Minimum direct gaps for a set of crystals that contain arsenic

Calculations with PBE+D3 in PySCF 2.15.1 gave the minimum direct gaps of 7 crystals that contain arsenic, which are collected in this table. The crystal structures had been relaxed with PBE before these calculations. The mean atomic mass was obtained from the formula of each crystal, not from the calculations.

```
crystal,minimum direct gap (eV),mean atomic mass (u)
Al2AsP (P3m1),1.858,40.0
GaAlAs2 (Pmn2_1),0.930,61.6
AlInAsP (Pmm2),0.896,61.9
BaLiAs (P-6m2),0.666,73.1
Ga2AsP (P3m1),0.657,61.3
Ga3AlAs4 (P3m1),0.397,67.0
Al2AsP (P-4m2),1.556,40.0
```

- Where the mean atomic mass was higher, the minimum direct gap was usually smaller.
- One counterexample was AlInAsP, whose mean atomic mass of 61.9 u was higher than that of Ga2AsP, at 61.3 u. Its minimum direct gap, 0.896 eV, was nevertheless larger than the 0.657 eV found for Ga2AsP.
- Splitting the table into the 3 crystals that contain gallium and the rest gave mean minimum direct gaps of 0.661 eV and 1.244 eV.